Using VASP with PBE, the maximum atomic spin moment and gap between filled and empty levels were calculated for 9 phosphorus-doped crystals, and the results are gathered in the table. All calculations start from structures that had already been relaxed with PBEsol.

```
crystal  crystal structure                                                               defect  max. spin moment of an atom (μB)  gap between filled and empty levels (eV)
PbTiO3                Pmm2  P-doped, +0.75% biaxial strain in the (100) plane, cell of 30 atoms                              0.23                                       0.0
MgZn7O8               P3m1                                            P-doped, cell of 48 atoms                              0.26                                       0.0
ZrO2                P2_1/c                                            P-doped, cell of 24 atoms                              0.31                                       0.7
GeO2              I4_1/amd                                            P-doped, cell of 30 atoms                              0.40                                       0.9
TiSiC2                P3m1                                            P-doped, cell of 48 atoms                              0.18                                       0.0
Na3SbO3              I-43m                                            P-doped, cell of 28 atoms                              0.20                                       0.2
ZrSn3S8               R-3m                                            P-doped, cell of 24 atoms                              0.20                                       0.0
Al3GaO6                 Cm                                            P-doped, cell of 30 atoms                              0.28                                       0.3
SnO2              I4_1/amd                                            P-doped, cell of 30 atoms                              0.39                                       0.5
```

Of all entries, P-doped GeO2 shows the largest maximum atomic spin moment, 0.40 μB, and P-doped TiSiC2 the smallest, 0.18 μB. The gap between filled and empty levels and the maximum atomic spin moment tend to rise together, with a larger gap between filled and empty levels generally accompanied by a larger maximum atomic spin moment. P-doped Na3SbO3 does not fit this tendency: its gap between filled and empty levels is larger than that of P-doped MgZn7O8 (0.2 eV against 0.0 eV), yet its maximum atomic spin moment is smaller (0.20 μB against 0.26 μB).